The following table reports calculated values of the formation energy, mean nearest-neighbour distance and effective hole mass for 9 crystals that contain scandium, obtained at the PBEsol level in Quantum ESPRESSO.

| crystal | formation energy (eV/atom) | mean nearest-neighbour distance (Å) | hole mass (mₑ) |
|---|---|---|---|
| ScAl2GaN4 (P3m1) | -1.2816 | 1.93 | 0.844 |
| ScAl2Ga3P6 (P3m1) | -0.5170 | 2.38 | 0.395 |
| YSc4InN6 (Pm) | -1.6484 | 2.23 | 0.410 |
| Sc3AlInN5 (P2/m) | -1.4194 | 2.18 | 0.452 |
| ScAl2GaO6 (R3) | -2.9095 | 1.90 | 1.639 |
| Sc2BN3 (P3m1) | -1.0213 | 1.82 | 2.249 |
| BaScBO3F2 (P-62c) | -3.3527 | 1.80 | 4.066 |
| Sc2AlInN4 (P3m1) | -1.2069 | 2.02 | 0.616 |
| Sc3In2N5 (R-3m) | -1.1934 | 2.26 | 0.398 |

Whichever crystal ranks highest by effective hole mass ranks lowest by mean nearest-neighbour distance, and this inversion holds throughout the table. BaScBO3F2 has the smallest mean nearest-neighbour distance in the table, 1.80 Å, whereas that of ScAl2Ga3P6, 2.38 Å, is the largest.

Calculations of this kind do not show whether all of these crystals can be made, and some of them exist only on paper.